# Change in volume per atom and maximum gap near the Fermi level of point defects in crystals that contain sulfur

I calculated the change in volume per atom and maximum gap near the Fermi level of 16 point defects in crystals that contain sulfur with PBEsol in GPAW 26.7.0, and the table below lists the results.

```
crystal     crystal structure                                              defect  change in volume (%)  max. gap near the Fermi level (eV)
NaYS2                    R-3m                                            14.3% Cd                  -1.3                                 2.1
Zn3Cd2S5                  R3m                          Cu-doped, cell of 30 atoms                  -0.9                                 1.2
Ga2CS                     R3m                          Ge-doped, cell of 28 atoms                  -0.6                                 0.8
Zn8Se3S5                 P3m1                                             6.67% P                   0.1                                 1.3
CoAsS                   P2_13                                             12.5% P                   0.2                                 0.7
CdS                      Imm2  6.25% As, +0.75% biaxial strain in the (110) plane                   0.4                                 0.7
Li2S             antifluorite                                            7.69% Cl                   0.5                                 3.2
BaS                    I4/mmm     6.25% Sb, +1% biaxial strain in the (001) plane                   0.7                                 1.1
ZnHgS2                     Cm                          Se-doped, cell of 36 atoms                   0.8                                 0.5
Be3Te2S                    Cc                          Li-doped, cell of 36 atoms                   1.1                                 1.7
Cd3Se2S                  P3m1                                            8.33% Br                   1.7                                 0.4
Cd5Te4S                   R3m                           I-doped, cell of 30 atoms                   1.8                                 0.3
ZnS               zinc blende                          Cl-doped, cell of 32 atoms                   2.4                                 1.9
Zn5HgSe3S3               P3m1                                              20% Al                   2.7                                 0.4
LiAlS2                   P3m1                          Pb-doped, cell of 36 atoms                   3.2                                 2.1
BeS2                     Cccm     25% Lu, +4.5% biaxial strain in the (001) plane                   8.4                                 0.8
```

Of all rows, BeS2 with 25% Lu shows the largest change in volume per atom, at 8.4 %. The smallest change in volume per atom belongs to NaYS2 with 14.3% Cd, at -1.3 %. The change in volume per atom does not follow the maximum gap near the Fermi level in any obvious way here.